**Computed values of mean nearest-neighbour distance and formation energy for crystals of space group Im-3m**

I used the unnamed code with r2SCAN to calculate the mean nearest-neighbour distance and formation energy of 9 crystals of space group Im-3m. The table collects the results. No calculation was needed for the mean atomic mass, since the formula fixes it.

```
crystal    mean nearest-neighbour distance (Å)  formation energy (eV/atom)  mean atomic mass (u)
Au5W3                                   2.7958                      0.8047                 192.0
Ta3W5                                   2.7790                     −0.0994                 182.8
Nb3W5                                   2.7811                     −0.0538                 149.7
V3W5                                    2.6803                     −0.0891                 134.0
Zr4Co7Ge6                               2.5000                     −0.5417                  71.4
K3W4O12                                 2.0711                     −2.3432                  55.0
Li3W4O12                                2.0422                     −2.2519                  49.9
Sc4AlCu3                                2.8428                     −0.3205                  49.7
LiMg4B3N6                               1.6630                     −0.9105                  15.8
```

No crystal here has a mean nearest-neighbour distance above that of Sc4AlCu3 (2.8428 Å) or below that of LiMg4B3N6 (1.6630 Å). The formation energy tends to grow with the mean nearest-neighbour distance, with some exceptions. I note K3W4O12 and LiMg4B3N6 as one departure from the rule. The mean nearest-neighbour distance of K3W4O12 (2.0711 Å) is larger than that of LiMg4B3N6 (1.6630 Å), and still its formation energy, −2.3432 eV/atom, is lower than −0.9105 eV/atom. Sc4AlCu3 and Nb3W5 also go against the tendency: Sc4AlCu3 has the larger mean nearest-neighbour distance (2.8428 Å against 2.7811 Å), yet its formation energy is lower than that of Nb3W5 (−0.3205 eV/atom against −0.0538 eV/atom). In the series V3W5 2.6803 Å, Nb3W5 2.7811 Å, Ta3W5 2.7790 Å, only one element changes, but the mean nearest-neighbour distance neither rises nor falls all the way.